Calculated change in volume per atom and density of states near the Fermi level of point defects in crystals that contain carbon

All entries in the table below, the change in volume per atom and density of states near the Fermi level of 8 point defects in crystals that contain carbon, are results of calculations with PBEsol performed in VASP 6.6.1.

| crystal | crystal structure | defect | change in volume (%) | DOS within 0.4 eV of the Fermi level (states/eV per atom) |
|---|---|---|---|---|
| ZrTa3C4 | C2/m | 8.33% W | −0.5 | 0.3 |
| HfC | I4/mmm | O-doped, +1% biaxial strain in the (001) plane, cell of 32 atoms | −0.1 | 0.2 |
| TaNbCN | P3m1 | O-doped, cell of 36 atoms | 0.1 | 0.5 |
| SnC | P3m1 | 8.33% N | 0.2 | 0.1 |
| Ta3NbC3 | R3m | 8.33% Sn | 1.4 | 0.3 |
| La3InC | Pm-3m | 25% S | 4.7 | 0.7 |
| Zr2Al4C5 | R-3m | 25% Sn | 5.2 | 0.1 |
| Zr4HfCN4 | R3m | 25% P | 9.5 | 0.3 |

In this set, no crystal exceeds Zr4HfCN4 with 25% P in change in volume per atom (9.5 %), and none falls below ZrTa3C4 with 8.33% W (−0.5 %). The change in volume per atom does not follow the density of states near the Fermi level in any recognisable way across this set.